### A comparison of volume per atom and maximum zone-centre phonon frequency without LO shift in crystals of space group P2_1/m

The table below lists the volume per atom and maximum zone-centre phonon frequency without LO shift of 13 crystals of space group P2_1/m. All values were calculated with PBEsol in the unnamed plane-wave code.

```
crystal   volume per atom (Å³)  max. phonon at Γ, no LO shift (cm⁻¹)
Si2CN4                    9.00                               1196.77
SiGeSnN4                 13.00                                959.65
Ti3P2N2                  14.90                                762.60
YGa2N3                   12.82                                741.40
Ti2SiGe                  15.05                                454.51
ZrTiSi2                  15.98                                428.43
GeSn2P4                  26.70                                390.32
NiPtSiGe                 14.08                                371.89
Ga6S7                    18.43                                350.73
HfSnS4                   20.30                                331.26
SiSn2Pb                  32.16                                320.48
TiW                      15.74                                263.92
CuAg2Sn                  16.78                                177.80
```

In most cases, a crystal with a larger volume per atom has a lower maximum zone-centre phonon frequency without LO shift. An exception is GeSn2P4: its volume per atom is larger than that of TiW (26.70 Å³ against 15.74 Å³), yet its maximum zone-centre phonon frequency without LO shift is higher (390.32 cm⁻¹ against 263.92 cm⁻¹). Looking at the maximum zone-centre phonon frequency without LO shift, the two ends of the range are Si2CN4 with 1196.77 cm⁻¹ and CuAg2Sn with 177.80 cm⁻¹. If the table is split, the 4 crystals that contain nitrogen give a mean maximum zone-centre phonon frequency without LO shift of 915.11 cm⁻¹, and the remaining crystals give 343.26 cm⁻¹.